Results for crystals that contain potassium: band gap, density and volume per atom

Computed values of the band gap, density and volume per atom are given for 14 crystals that contain potassium. We used PBEsol within Quantum ESPRESSO 7.5. The results say nothing about whether all of these crystals can be made. Several may exist only on paper.

| crystal | structure | band gap (eV) | density (g/cm³) | volume per atom (Å³) |
|---|---|---|---|---|
| KCNO | R3m | 4.4 | 1.7 | 19.664 |
| KH2N | P4_2/ncm | 2.5 | 1.8 | 12.383 |
| KCSN | Pbcm | 3.9 | 2.0 | 20.317 |
| K3InCl6 | Fm-3m | 3.6 | 2.4 | 31.372 |
| K3TeH | Pm-3m | 2.9 | 2.8 | 29.172 |
| K2LiMnF6 | Fm-3m | 0.0 | 3.3 | 12.648 |
| CsK2TeH | P4/mmm | 2.1 | 3.4 | 33.160 |
| Rb2KVF6 | Fm-3m | 0.0 | 3.6 | 17.239 |
| KTiCuN2 | P-4m2 | 1.0 | 3.8 | 15.472 |
| K2PtC2 | P-3m1 | 0.9 | 4.2 | 23.338 |
| KCuO | P6_3/mmc | 0.0 | 4.3 | 15.291 |
| KLiNb2Se6 | R32 | 0.0 | 5.0 | 23.540 |
| KIn9Ni2 | P6/mmm | 0.0 | 7.0 | 23.415 |
| K2Pb3Bi | R-3m | 0.0 | 7.3 | 34.521 |

In most cases, the crystals with a higher density have a smaller band gap. K2PtC2 and K2LiMnF6 run against this trend. K2PtC2 has the higher density (4.2 g/cm³ against 3.3 g/cm³). Yet its band gap is larger (0.9 eV against 0.0 eV). The trend likewise fails for K3InCl6 and KH2N. With 2.4 g/cm³ against 1.8 g/cm³, K3InCl6 has the higher density. The band gap of K3InCl6 (3.6 eV) is still larger than that of KH2N (2.5 eV). For the 4 crystals that contain nitrogen, the band gap averages 3.0 eV. For the others, it averages 0.9 eV.